# Computed densities of states near the Fermi level for crystals of space group R-3m

For 7 crystals of space group R-3m, the table gives the densities of states near the Fermi level as calculated with r2SCAN+D3(BJ) in VASP. Prior to these calculations, the structures were relaxed with r2SCAN. Unlike the other columns, the mean atomic mass follows directly from the formula.

```
crystal	mean atomic mass (u)	DOS within 0.2 eV of the Fermi level (states/eV per atom)
Ca2N	31.39	0.27
AgSn	113.29	0.32
MgSn2P2	64.73	0.25
MgSn2Bi2	135.94	0.29
Bi	208.98	0.07
GaInTe2	109.94	0.43
Ba2N	96.22	0.53
```

Among these crystals, Ba2N has the highest density of states near the Fermi level, at 0.53 states/eV per atom, and Bi the lowest density of states near the Fermi level, at 0.07 states/eV per atom. The density of states near the Fermi level and the mean atomic mass show no clear relation in this table.